### Density and lattice parameter a of crystals of space group P6/mmm that contain phosphorus from calculation

Calculations with VASP at the PBEsol level yielded the density and lattice parameter a reported below for 7 crystals of space group P6/mmm that contain phosphorus. Unlike the other columns, the mean atomic mass was obtained from the formula rather than from the calculations.

\begin{tabular}{lrrr}
\hline
crystal & density (g/cm³) & a (Å) & mean atomic mass (u) \\
\hline
Li3P & 1.1 & 4.3508 & 12.95 \\
YP2 & 4.6 & 4.1138 & 50.28 \\
CrP2 & 5.0 & 4.1658 & 37.98 \\
ZrP2 & 5.3 & 4.0598 & 51.06 \\
NbP2 & 6.0 & 4.1381 & 51.62 \\
MoP2 & 6.5 & 4.0519 & 52.63 \\
ErP2 & 7.2 & 4.0894 & 76.40 \\
\hline
\end{tabular}

In general, a larger lattice parameter a goes along with a lower mean atomic mass in this set. For NbP2 and YP2 the tendency does not hold. With 4.1381 Å, the lattice parameter a of NbP2 is larger than the 4.1138 Å of YP2, yet its mean atomic mass, 51.62 u, is higher than 50.28 u. Of all entries, Li3P shows the largest lattice parameter a, 4.3508 Å, and MoP2 the smallest, 4.0519 Å.